### Distance to the site's neighbours and change in volume per atom of selected point defects in crystals that contain silicon

Below are 7 point defects in crystals that contain silicon with their distance to the site's neighbours and change in volume per atom. The values come from r2SCAN calculations in VASP.

```
crystal	crystal structure	defect	mean distance to neighbours (Å)	change in volume (%)
Si7Ge	Pm	P-doped, cell of 32 atoms	2.34	-0.89
FeSi	P2_13	12.5% Co	2.53	1.79
NiSi	P2_13	25% Au	2.57	15.36
SiGe3	P3m1	25% P	2.39	0.50
SiGe5N8	Pm	12.5% O	1.89	3.31
Hf5Si3	P6_3/mcm	5% Zr	3.18	0.27
Si	diamond	Te-doped, cell of 54 atoms	2.64	0.90
```

In this table the distance to the site's neighbours and the change in volume per atom show no clear relation. At 15.36 %, the change in volume per atom of NiSi with 25% Au is the largest in the table. That of P-doped Si7Ge, -0.89 %, is the smallest.